**Table of maximum atomic spin moment and density of states near the Fermi level for point defects in crystals that contain cobalt**

Calculations with LDA, performed in GPAW, provide the maximum atomic spin moment and density of states near the Fermi level of the 7 point defects in crystals that contain cobalt tabulated below. Structural relaxation had been performed separately, with r2SCAN, before the values reported here were computed.

| crystal | crystal structure | defect | max. spin moment of an atom (μB) | DOS within 0.4 eV of the Fermi level (states/eV per atom) |
|---|---|---|---|---|
| Co3Pb2S2 | R-3m | 25% Al | 0.0 | 0.715 |
| TiAlCo2 | Heusler | Ge-doped, cell of 32 atoms | 0.5 | 0.707 |
| Co | fcc | far pair of Pb dopants, cell of 27 atoms | 1.6 | 1.205 |
| Co2GeO4 | spinel | Co-on-Ge antisite, cell of 28 atoms | 2.5 | 0.911 |
| MnFeCo3Ni3 | P4mm | 16.7% Pd | 2.7 | 1.344 |
| CoCu2Ag | P3m1 | 25% Fe | 2.7 | 0.724 |
| MnCo2Si | Heusler | Sb-doped, cell of 32 atoms | 2.9 | 0.568 |

Of all crystals listed, Sb-doped MnCo2Si shows the largest maximum atomic spin moment (2.9 μB). At the other end of the range stands Co3Pb2S2 with 25% Al, with 0.0 μB. Within this set, the density of states near the Fermi level shows no evident dependence on the maximum atomic spin moment.